**Point defects in crystals that contain indium: distance to the site's neighbours, change in volume per atom and density of states near the Fermi level**

The table below lists the distance to the site's neighbours, change in volume per atom and density of states near the Fermi level of 8 point defects in crystals that contain indium, all calculated with PBE in GPAW.

| crystal | crystal structure | defect | mean distance to neighbours (Å) | change in volume (%) | DOS within 0.4 eV of the Fermi level (states/eV per atom) |
|---|---|---|---|---|---|
| LiInSn | half-Heusler | Pb-doped, cell of 24 atoms | 3.04 | 2.2 | 0.2 |
| GaIn2Te3 | P-3m1 | Sn-doped, cell of 24 atoms | 3.12 | 2.1 | 0.5 |
| LuInAu2 | Heusler | Pb-doped, cell of 32 atoms | 3.09 | 0.9 | 0.4 |
| InPbTe2 | R-3m | 12.5% Cl | 3.24 | 0.8 | 0.4 |
| InBP2 | R3m | Pb-doped, cell of 28 atoms | 2.59 | 0.6 | 0.2 |
| Ga2InBiAs2 | P3m1 | Te-doped, cell of 24 atoms | 2.86 | 0.2 | 0.2 |
| Nb6AlIn | Pm-3 | 16.7% Ta | 3.05 | 0.2 | 1.3 |
| InB3Sb2P2 | Pm | 25% Se | 2.03 | -0.8 | 0.2 |

In this set, InPbTe2 with 12.5% Cl has the largest distance to the site's neighbours, 3.24 Å, and InB3Sb2P2 with 25% Se the smallest, 2.03 Å. As a rough rule, crystals with a larger distance to the site's neighbours here also tend to have a higher density of states near the Fermi level, though not in every case. Compare InPbTe2 with 12.5% Cl with Nb6AlIn with 16.7% Ta. Although InPbTe2 with 12.5% Cl has the larger distance to the site's neighbours, 3.24 Å against 3.05 Å, its density of states near the Fermi level of 0.4 states/eV per atom is lower than that of Nb6AlIn with 16.7% Ta, 1.3 states/eV per atom. Compare Pb-doped LuInAu2 and Nb6AlIn with 16.7% Ta. Their distance to the site's neighbours is almost equal, 3.09 Å and 3.05 Å, while the density of states near the Fermi level is 0.4 states/eV per atom for Pb-doped LuInAu2 and 1.3 states/eV per atom for Nb6AlIn with 16.7% Ta.